The values of density and density of states at the Fermi level in this table are calculated, not measured. They come from r2SCAN+rVV10 runs in the unnamed plane-wave code for 15 crystals of three elements.

```
crystal,structure,density (g/cm³),DOS at the Fermi level (states/eV per atom)
SrHf3O6,P4/mmm,8.84,0.536
CdSiN2,P-6m2,4.95,0.441
CdAuSb,P4/nmm,9.63,0.313
NiRuGe2,P2_1,9.54,0.126
VCoCu,Imm2,8.52,0.679
AuPdSb,P4/nmm,11.35,0.458
ZnSiN2,P-6m2,4.42,0.251
GaAuSb,P4/nmm,9.26,0.498
LiAuSb,P4/nmm,8.19,0.453
SrTi3O6,P4/mmm,4.75,0.149
Ni2SiGe,Pmc2_1,7.25,0.277
Ge2Sb2O5,P-3m1,5.99,0.107
VBiSe4,P-6m2,6.60,0.446
MgSiN2,P-6m2,2.59,0.610
Si2GeC,R3m,3.88,0.166
```

The highest density of states at the Fermi level here is 0.679 states/eV per atom, for VCoCu. The lowest is 0.107 states/eV per atom, for Ge2Sb2O5. Knowing the density of states at the Fermi level of a crystal in this table says little about its density.